## Density and volume per atom across crystals that contain cobalt

We calculate the density and volume per atom of 11 crystals that contain cobalt with rSCAN, using GPAW, and collect the results below. The mean atomic mass does not come from the calculations. It follows directly from the formula.

```
crystal        structure  mean atomic mass (u)  density (g/cm³)  volume per atom (Å³)
Lu2CoRu5B4          Cmmm                    80            10.61                12.486
Co3Ni             I4/mmm                    59             9.13                10.704
InCoNi              P3m1                    77             8.80                14.619
ZrCo2        cubic Laves                    70             8.69                13.325
AlCo2Ge2           P-3m1                    58             7.28                13.240
AlGa2Co2           P-3m1                    57             7.07                13.355
CoSi               P2_13                    44             6.80                10.622
CoSi           CsCl type                    44             6.78                10.651
ZnAlCo      half-Heusler                    50             5.76                14.530
AlCo2Si2           P-3m1                    40             5.52                12.096
CoSi         zinc blende                    44             4.46                16.191
```

The density and the mean atomic mass mostly increase together across the table. CoSi (P2_13) and ZnAlCo go the other way. CoSi (P2_13) has the higher density, 6.80 g/cm³ against 5.76 g/cm³, and still its mean atomic mass is lower, 44 u against 50 u.

Although ZnAlCo has heavier atoms than CoSi (P2_13), it has the lower density. The volume per atom explains this fully: 14.530 Å³ for ZnAlCo against 10.622 Å³ for CoSi (P2_13). Density equals mean atomic mass over volume per atom, so the larger volume outweighs the heavier atoms. Splitting the table, the 4 crystals that contain silicon give a mean density of 5.89 g/cm³, the remaining ones 8.19 g/cm³.